Lattice parameter a, electron mean free path at 300 K, formation energy and basal-plane phonon-limited resistivity at 300 K of crystals of space group I4/mmm that contain gold

This table holds lattice parameter a, electron mean free path at 300 K, formation energy and basal-plane phonon-limited resistivity at 300 K for 8 crystals of space group I4/mmm that contain gold, each obtained from PBEsol calculations run in the unnamed plane-wave code.

```
crystal   a (Å)  electron mean free path at 300 K (nm)  formation energy (eV/atom)  basal-plane phonon-limited resistivity at 300 K (μΩ cm)
Au3Pt      4.12                                   45.2                        0.03                                                     2.66
AgAu3      4.07                                   34.6                       −0.04                                                     2.87
AuPd3      3.92                                   12.3                       −0.05                                                     9.13
InAu3      4.10                                   10.4                       −0.13                                                     9.33
YAu2       3.68                                   15.9                       −0.87                                                    11.09
Hf2Au      3.21                                    8.4                       −0.45                                                    27.29
LaAu2Ge2   4.41                                    7.7                       −0.65                                                    28.46
HfAu2      3.52                                    6.5                       −0.61                                                    47.63
```

Where the basal-plane phonon-limited resistivity at 300 K is higher, the electron mean free path at 300 K is usually shorter. Counterexample: YAu2, basal-plane phonon-limited resistivity at 300 K 11.09 μΩ cm, electron mean free path at 300 K 15.9 nm, against AuPd3, basal-plane phonon-limited resistivity at 300 K 9.13 μΩ cm, electron mean free path at 300 K 12.3 nm. The basal-plane phonon-limited resistivity at 300 K is higher for YAu2, the electron mean free path at 300 K longer. Of all entries, Au3Pt reaches the longest electron mean free path at 300 K (45.2 nm), while HfAu2 has the shortest (6.5 nm).